I ran PET-OMAD-S calculations in UPET for 8 crystals of space group C2/m, and the table below gives the shear modulus, mean nearest-neighbour distance and bulk modulus that came out of them.

| crystal | shear modulus (GPa) | mean nearest-neighbour distance (Å) | bulk modulus (GPa) |
|---|---|---|---|
| Na6ZnGe2 | 8.97 | 2.82 | 19.12 |
| Cd3Pb9Te6Se4S2 | 19.56 | 2.99 | 47.36 |
| ZrPtSn2Se8 | 19.62 | 2.59 | 30.39 |
| MgPbC2N4 | 22.07 | 1.52 | 71.28 |
| MgSnC2N4 | 28.36 | 1.51 | 79.00 |
| Ge3SnSe4 | 28.80 | 2.77 | 53.12 |
| MgGeC2N4 | 36.10 | 1.49 | 95.21 |
| Zr2HfTi3N6 | 149.73 | 2.18 | 262.52 |

The shear modulus and the bulk modulus broadly go together here, so that a higher shear modulus usually comes with a higher bulk modulus. ZrPtSn2Se8 and Cd3Pb9Te6Se4S2 go against the trend. With a shear modulus of 19.62 GPa, ZrPtSn2Se8 lies above Cd3Pb9Te6Se4S2 at 19.56 GPa, while its bulk modulus is lower, at 30.39 GPa against 47.36 GPa. If you separate out the 4 crystals that contain nitrogen, their mean bulk modulus is 127.00 GPa, against 37.50 GPa for the remaining ones.